Computed gap between filled and empty levels and maximum atomic spin moment for point defects in crystals that contain oxygen

Calculations with PBEsol+U, carried out in SIESTA 5.4.2, provide the gap between filled and empty levels and maximum atomic spin moment of the 8 point defects in crystals that contain oxygen listed in the table below. The calculations were performed on crystal structures that had first been relaxed with r2SCAN.

```
crystal    crystal structure                                     defect  gap between filled and empty levels (eV)  max. spin moment of an atom (μB)
LiVPO5                  Pnma                 Zn-doped, cell of 32 atoms                                      0.00                              1.40
SnO2                P4_2/mnm                 Cr-doped, cell of 24 atoms                                      0.61                              2.22
ZnAlInO4                Imma                 Ni-doped, cell of 28 atoms                                      0.47                              0.97
YV2InO8                  I-4  O vacancy (3-fold site), cell of 23 atoms                                      0.14                              1.11
MnH4Cl2O2               C2/m                 Br-doped, cell of 36 atoms                                      4.02                              4.67
NiCO3                   R-3c           C interstitial, cell of 41 atoms                                      0.84                              1.75
TiO2                  P6_422                                    5.56% F                                      0.19                              0.34
HfVO4                 Pmn2_1         V-on-Hf antisite, cell of 24 atoms                                      0.66                              1.68
```

The maximum atomic spin moment ranges from 0.34 μB for TiO2 with 5.56% F to 4.67 μB for Br-doped MnH4Cl2O2. In most cases, a larger gap between filled and empty levels is accompanied by a larger maximum atomic spin moment. Compared with Zn-doped LiVPO5, Ni-doped ZnAlInO4 has the larger gap between filled and empty levels (0.47 eV against 0.00 eV) and nevertheless the smaller maximum atomic spin moment (0.97 μB against 1.40 μB), contrary to the tendency.